## Surface energy and mean nearest-neighbour distance for films with (100) faces that contain tin

Calculated values (PBE, GPAW) of the surface energy and mean nearest-neighbour distance are tabulated for 8 films with (100) faces that contain tin.

```
crystal	crystal structure	film	surface energy (J/m²)	mean nearest-neighbour distance (Å)
Ge2Sn3(100)	P4/mbm	8.0 Å	0.3	2.84
TiSnAs2Te2(100)	Imm2	3.6 Å	0.3	2.59
Sn(100)	Imma	8.6 Å	0.4	3.05
GaSn(100)	I-4m2	8.3 Å	0.4	2.83
GeSn(100)	Fmmm	11.0 Å	0.4	2.75
MnGeSn(100)	P4/nmm	8.6 Å	0.6	2.54
SnPbSe2(100)	P4/nmm	4.3 Å	0.1	2.81
ScSnSe2I(100)	I-4m2	4.5 Å	0.2	2.64
```

In this set, the surface energy and the mean nearest-neighbour distance appear unrelated. MnGeSn(100) has the highest surface energy (0.6 J/m²) and SnPbSe2(100) the lowest surface energy (0.1 J/m²). Split by whether they contain germanium, the crystals give mean surface energies of 0.4 J/m² (3 crystals) and 0.3 J/m² (the rest).